The following table collects calculated density of states near the Fermi level and Fermi velocity for 15 crystals that contain gallium. We obtain them with rSCAN in VASP. Before these calculations, the crystal structures were relaxed with PBEsol. The calculations do not produce the mean atomic mass. It follows from the formula.

| crystal | structure | DOS within 0.2 eV of the Fermi level (states/eV per atom) | mean atomic mass (u) | mean Fermi velocity (×10⁵ m/s) |
|---|---|---|---|---|
| GaBiN2 | P-4m2 | 0.2 | 76.7 | 3.7 |
| CsGaTeO | Pmm2 | 0.2 | 86.6 | 9.6 |
| YGaSbP | Pmm2 | 0.3 | 77.8 | 3.9 |
| Ga2Cu | P4/mmm | 0.3 | 67.7 | 11.4 |
| Ta2AlGa | Pmmm | 0.3 | 114.7 | 6.2 |
| Ga2Pt | antifluorite | 0.4 | 111.5 | 11.4 |
| GaBiSbP | Pmm2 | 0.4 | 107.9 | 5.4 |
| GaIn | C2/m | 0.4 | 92.3 | 14.5 |
| GaIn | CsCl type | 0.4 | 92.3 | 15.1 |
| Ga3Co | P4/mmm | 0.4 | 67.0 | 6.9 |
| GdGa | CsCl type | 0.4 | 113.5 | 5.3 |
| Ga2Pt | P4/mmm | 0.4 | 111.5 | 8.1 |
| Mn3Ga | I4/mmm | 0.6 | 58.6 | 3.5 |
| NbGaNi2 | P4/mmm | 0.6 | 70.0 | 4.7 |
| GdGa | Cmcm | 0.7 | 113.5 | 3.7 |

The lowest Fermi velocity belongs to Mn3Ga (3.5 ×10⁵ m/s), the highest Fermi velocity to GaIn (CsCl type) (15.1 ×10⁵ m/s). The Fermi velocity does not follow the density of states near the Fermi level in any clear way here.